Crystals that contain oxygen and their computed mean nearest-neighbour distance, band gap and density

For 12 crystals that contain oxygen I ran PBEsol calculations in Quantum ESPRESSO 7.5. The table shows the resulting mean nearest-neighbour distance, band gap and density.

| crystal | mean nearest-neighbour distance (Å) | band gap (eV) | density (g/cm³) |
|---|---|---|---|
| V2PNO (P2/m) | 2.02 | 0.000 | 3.7 |
| WSnO5 (I4mm) | 1.86 | 2.193 | 4.9 |
| NbAlO4 (Pnc2) | 1.89 | 3.122 | 5.0 |
| SnO2 (I4/mmm) | 1.92 | 1.725 | 2.8 |
| SbO2F (P4_2/mmc) | 1.94 | 0.000 | 4.8 |
| La2HgSnO6 (P4/mmm) | 2.20 | 0.000 | 7.9 |
| MgZnAl2Ga2O8 (Imm2) | 1.94 | 3.517 | 4.9 |
| Ba3Nb2PbO9 (P-3m1) | 2.16 | 2.170 | 6.7 |
| NaNbO3 (P4mm) | 2.04 | 1.713 | 4.4 |
| Li4ZrTiSi2O10 (P4mm) | 1.77 | 3.287 | 3.4 |
| Mg4SiSnO8 (P3m1) | 1.86 | 2.960 | 3.9 |
| InAgO (Cmme) | 2.16 | 0.000 | 7.4 |

I see a tendency for a larger band gap to come with a smaller mean nearest-neighbour distance, with a few entries that don't follow it. One case that doesn't fit is MgZnAl2Ga2O8 compared with WSnO5. The band gap of MgZnAl2Ga2O8 is 3.517 eV and that of WSnO5 is 2.193 eV, but the mean nearest-neighbour distance of MgZnAl2Ga2O8 (1.94 Å) is larger than the 1.86 Å of WSnO5.